We report here the maximum shift of a host atom and outward shift of the neighbours of 10 point defects in crystals that contain germanium, as calculated at the Tersoff level in LAMMPS.

```
crystal,crystal structure,defect,max. shift of a host atom (Å),mean outward shift of neighbours (Å)
SiGe,P3m1,"Si vacancy (site 3 of 6), cell of 35 atoms",2.6,-0.626
Si11Ge3,R3m,"Si vacancy (site 5 of 11), cell of 41 atoms",2.5,-0.590
Si6Ge,C2/m,"Si vacancy (site 6 of 6), cell of 27 atoms",0.8,0.506
Si5Ge3,P-43m,"Si vacancy (next to 3 Ge and 1 Si), cell of 31 atoms",0.3,0.169
Si2Ge,C2/m,"Ge vacancy, cell of 35 atoms",0.2,0.186
Si5Ge,C2/m,"Ge vacancy, cell of 35 atoms",0.2,0.188
Si5Ge2,Cm,"Ge-on-Si antisite (site 9 of 10), cell of 28 atoms",0.0,0.034
Si13Ge,Cm,"Ge-on-Si antisite (site 3 of 13), cell of 42 atoms",0.0,0.035
SiGe3,P6_3mc,"Si-on-Ge antisite (next to 1 Ge and 3 Si), cell of 32 atoms",0.0,-0.030
SiGe7,R3m,"Ge-on-Si antisite, cell of 32 atoms",0.0,0.030
```

At 0.506 Å, the outward shift of the neighbours of the Si vacancy in Si6Ge is the largest in the set. The smallest value, -0.626 Å, belongs to the Si vacancy in SiGe. Within this set, the outward shift of the neighbours does not vary with the maximum shift of a host atom in any systematic way.